Computed mean nearest-neighbour distance, formation energy and density for crystals that contain niobium

For 11 crystals that contain niobium, the table gives the mean nearest-neighbour distance, formation energy and density as PET-OMat-S calculations in UPET 0.3.1 yield them.

```
crystal       structure  mean nearest-neighbour distance (Å)  formation energy (eV/atom)  density (g/cm³)
TaNbC2             P3m1                                 2.23                       -0.58             10.9
Ta2NbN3            Pmm2                                 2.09                       -1.14             11.8
ScNbNi2              Pm                                 2.62                       -0.29              6.9
NbAgN2             R-3m                                 2.25                       -0.15              7.4
Nb2SiC             Pmmn                                 2.26                       -0.32              6.5
Nb2CrMoN2          P4mm                                 2.12                       -0.70              8.3
TiTaNbC3          P-3m1                                 2.21                       -0.71              9.0
Ta2Nb3MoC6         P3m1                                 2.22                       -0.46             10.0
YNbCS               R3m                                 2.40                       -0.99              5.9
HfTiTa2Nb2C6       P3m1                                 2.23                       -0.73             10.3
Zr2NbWC4           C2/m                                 2.25                       -0.61              8.9
```

On the whole, the mean nearest-neighbour distance falls as the density rises: where the density is higher, the mean nearest-neighbour distance is mostly smaller. TaNbC2 and Nb2CrMoN2 run against this trend: TaNbC2 has the higher density (10.9 g/cm³ against 8.3 g/cm³), yet its mean nearest-neighbour distance is larger, 2.23 Å against 2.12 Å.